Calculated density of states near the Fermi level, surface energy and mean nearest-neighbour distance of films with (110) faces that contain nitrogen

Below are 11 films with (110) faces that contain nitrogen with their density of states near the Fermi level, surface energy and mean nearest-neighbour distance. The values come from calculations with PBEsol, run in VASP 6.6.1.

```
crystal        crystal structure    film  DOS within 0.2 eV of the Fermi level (states/eV per atom)  surface energy (J/m²)  mean nearest-neighbour distance (Å)
HfN(110)               rock salt  12.7 Å                                                      0.427                  3.040                               2.1880
ZrN(110)               rock salt   8.0 Å                                                      0.526                  2.950                               2.1767
LuTiN2(110)               P4/mmm   8.9 Å                                                      0.229                  1.089                               2.1336
MgTaN2(110)               P4/mmm   4.4 Å                                                      0.276                  1.338                               2.0947
ZrTi2N3(110)              I4/mmm   4.4 Å                                                      0.496                  1.514                               2.0856
Nb2VCN2(110)              I4/mmm   8.6 Å                                                      0.599                  1.423                               2.0821
Ta3Mo3N4(110)               P4mm   8.5 Å                                                      0.576                  2.286                               2.0806
ZrTi2CN2(110)             I4/mmm   8.8 Å                                                      0.294                  1.243                               2.0706
HfTi2N2O(110)               I4mm   6.5 Å                                                      0.495                  1.421                               2.0678
Ti2NbN3(110)              I4/mmm   6.4 Å                                                      0.467                  1.468                               2.0453
V2N(110)                I4_1/amd   5.6 Å                                                      1.055                  3.077                               1.8887
```

Crystals with a higher density of states near the Fermi level mostly have a higher surface energy. One exception is Nb2VCN2(110). It has a higher density of states near the Fermi level than HfN(110) (0.599 states/eV per atom against 0.427 states/eV per atom), but a lower surface energy (1.423 J/m² against 3.040 J/m²). The density of states near the Fermi level is highest for V2N(110) (1.055 states/eV per atom) and lowest for LuTiN2(110) (0.229 states/eV per atom).